### Calculated mean nearest-neighbour distance and density of crystals that contain sulfur

For 9 crystals that contain sulfur, we calculated the mean nearest-neighbour distance and density with vdW-DF-C09, using SIESTA, and gathered the results in the table. The average atomic mass comes from the chemical formula rather than from the calculations.

```
crystal             mean atomic mass (u)  mean nearest-neighbour distance (Å)  density (g/cm³)
K2S (antifluorite)                    37                               3.1736              1.9
Mg2TeS (P3m1)                         52                               2.5500              3.1
MgZnSeS (P3m1)                        50                               2.4019              3.7
Sr2TeS (P4/mmm)                       84                               3.1585              4.4
Ge2SeS (Pmm2)                         64                               2.6313              4.9
Cd4Se3S (P4/mmm)                      90                               2.7487              6.9
WSeS (R3m)                            98                               2.4636              8.7
WSO (Cmmm)                            77                               2.1185              9.0
IrSO (Cmmm)                           80                               2.0972              9.8
```

Here mean nearest-neighbour distance and density pull in opposite directions. Where the mean nearest-neighbour distance is larger, the density is usually lower. Not every crystal fits. Cd4Se3S has a mean nearest-neighbour distance of 2.7487 Å and MgZnSeS one of 2.4019 Å, so the mean nearest-neighbour distance of Cd4Se3S is larger. Yet the density of Cd4Se3S is higher: 6.9 g/cm³ against 3.7 g/cm³.

Sr2TeS and Mg2TeS break the pattern too: Sr2TeS has the larger mean nearest-neighbour distance (3.1585 Å against 2.5500 Å), yet its density is higher than that of Mg2TeS (4.4 g/cm³ against 3.1 g/cm³). K2S has the largest mean nearest-neighbour distance in the table, at 3.1736 Å, and IrSO the smallest, at 2.0972 Å.